Films with (110) faces: calculated electron affinity, band gap and mean nearest-neighbour distance

For 8 films with (110) faces, the electron affinity, band gap and mean nearest-neighbour distance were calculated with r2SCAN. The program used was VASP 6.6.1. The table below shows the results.

```
crystal     crystal structure                    film  electron affinity (eV)  band gap (eV)  mean nearest-neighbour distance (Å)
SnSeS(110)               Imma                  10.6 Å                   5.195          0.852                               2.5712
AlP(110)          zinc blende                  13.5 Å                   4.540          1.420                               2.3432
ZnO(110)          zinc blende                   8.0 Å                   4.460          1.608                               1.9206
CdSe(110)                   –  9 Å, Se at the surface                   4.257          1.784                               2.6096
AlAs(110)         zinc blende                  12.0 Å                   4.244          1.377                               2.4364
MgTe(110)         zinc blende                  11.5 Å                   3.167          2.913                               2.7511
CaSe(110)           rock salt                   8.3 Å                   2.170          2.494                               2.8580
SrCl2(110)           fluorite                  22.0 Å                   1.103          5.358                               2.9856
```

Among these crystals, the electron affinity ranges from 1.103 eV for SrCl2(110) to 5.195 eV for SnSeS(110). In general, the band gap is smaller where the electron affinity is larger, although there are exceptions. ZnO(110) and AlAs(110) do not follow this tendency. ZnO(110) has the larger electron affinity (4.460 eV against 4.244 eV), but its band gap is larger (1.608 eV against 1.377 eV).